This table collects calculated Poisson's ratio, shear modulus, Debye temperature and volume per atom for 8 crystals of space group Pm, obtained with EAM as implemented in LAMMPS.

```
crystal      Poisson's ratio  shear modulus (GPa)  elastic Debye temperature (K)  volume per atom (Å³)
TaW4Mo3                0.307               115.78                            363                 16.79
Ta3AgW4                0.317                95.67                            308                 16.98
CoNiPdPt               0.369                59.81                            301                 12.86
Fe3Co2Ni6Pd            0.335                57.08                            374                 11.50
Fe3CoNi6Pt2            0.358                56.82                            327                 11.39
Fe5Ni4Pt3              0.383                45.72                            278                 11.67
Fe2Ni3Pd3              0.373                41.85                            296                 12.74
AlNiCu2Ag              0.376                30.69                            280                 13.99
```

Across the table, Poisson's ratio and Debye temperature tend to move in opposite directions: where the Poisson's ratio is higher, the Debye temperature is mostly lower. One case against the tendency: Fe3Co2Ni6Pd, with a higher Poisson's ratio than TaW4Mo3 (0.335 against 0.307), has a Debye temperature of 374 K, which is higher than the 363 K of TaW4Mo3. Of all entries, Fe3Co2Ni6Pd has the highest Debye temperature (374 K) and Fe5Ni4Pt3 the lowest (278 K).